For 15 oxygen vacancies I calculated the gap between filled and empty levels, outward shift of the neighbours and defect formation energy with PBEsol in the unnamed plane-wave code. The results are in the table that follows.

| crystal | crystal structure | defect | gap between filled and empty levels (eV) | mean outward shift of neighbours (Å) | defect formation energy (eV) |
|---|---|---|---|---|---|
| WMoO6 | P4/nmm | O vacancy (next to 1 W), cell of 31 atoms | 0.0 | 0.59 | 2.3 |
| Sr2CrClO4 | Pbcm | O vacancy (site 2 of 2), cell of 31 atoms | 0.0 | 0.15 | 4.6 |
| PbSb2S3O3 | Cm | O vacancy (site 1 of 2), cell of 26 atoms | 0.8 | 0.06 | 2.7 |
| InHO2 | Pmn2_1 | O vacancy (site 2 of 2), cell of 31 atoms | 1.6 | 0.06 | 4.1 |
| ZrTiPb2O6 | Cm | O vacancy (next to 1 Ti and 1 Zr), cell of 29 atoms | 0.8 | 0.04 | 5.0 |
| HfTiO4 | P2_1 | O vacancy (site 1 of 4), cell of 23 atoms | 0.3 | 0.03 | 5.6 |
| Ba4Zr3SnO12 | P4/mmm | O vacancy (site 2 of 5), cell of 39 atoms | 0.0 | 0.03 | 6.5 |
| Mg2GeSnO6 | R3 | O vacancy (site 2 of 2), cell of 39 atoms | 2.1 | 0.02 | 4.8 |
| Mg2ZnCdO4 | Pmm2 | O vacancy (site 1 of 4), cell of 31 atoms | 1.6 | -0.02 | 4.5 |
| AlGa2InO6 | Cm | O vacancy (next to 1 Al, 2 Ga and 1 In), cell of 29 atoms | 1.8 | -0.05 | 3.7 |
| KClO3 | R3m | O vacancy, cell of 44 atoms | 3.4 | -0.14 | 1.2 |
| InAgSe2O8 | C2/m | O vacancy (site 3 of 3), cell of 35 atoms | 0.9 | -0.20 | 1.2 |
| In2Ag3BiO6 | C2/m | O vacancy (site 2 of 2), cell of 35 atoms | 1.0 | -0.21 | 3.3 |
| TiSiN2O | Cc | O vacancy, cell of 29 atoms | 1.7 | -0.21 | 5.6 |
| Si2GeSnO8 | P1 | O vacancy (site 6 of 8), cell of 23 atoms | 3.2 | -0.30 | 3.9 |

Crystals with a larger gap between filled and empty levels tend to have a smaller outward shift of the neighbours, though not in every case. An example against the trend: the O vacancy in Mg2GeSnO6 has a larger gap between filled and empty levels than the O vacancy in In2Ag3BiO6, 2.1 eV compared with 1.0 eV, and still a larger outward shift of the neighbours, 0.02 Å compared with -0.21 Å.

The defects are neutral, and their energies are for atoms exchanged with the pure elements.